The values in the following table are the volume per atom and density of 7 crystals of two elements. I obtained them from SCAN calculations carried out in VASP 6.6.1. Of the quantities listed, only the mean atomic mass is not a calculated value, because it is given by the formula.

| crystal | structure | volume per atom (Å³) | mean atomic mass (u) | density (g/cm³) |
|---|---|---|---|---|
| Be3C | I4/mmm | 7.0 | 9.76 | 2.33 |
| Al2O3 | P-3m1 | 11.5 | 20.39 | 2.94 |
| TaF3 | ReO3 type | 16.9 | 59.49 | 5.84 |
| FeO | rock salt | 9.6 | 35.92 | 6.20 |
| AlRu | P4/mmm | 13.1 | 64.03 | 8.15 |
| TlB | zinc blende | 19.7 | 107.59 | 9.07 |
| InPd | rock salt | 19.8 | 110.62 | 9.26 |

- I find the largest volume per atom for InPd and the smallest for Be3C, at 19.8 Å³ and 7.0 Å³ respectively.
- A higher mean atomic mass mostly goes with a larger volume per atom in this table.
- The volume per atom of FeO is smaller than that of Al2O3 (9.6 Å³ against 11.5 Å³), even though FeO has the higher mean atomic mass (35.92 u against 20.39 u).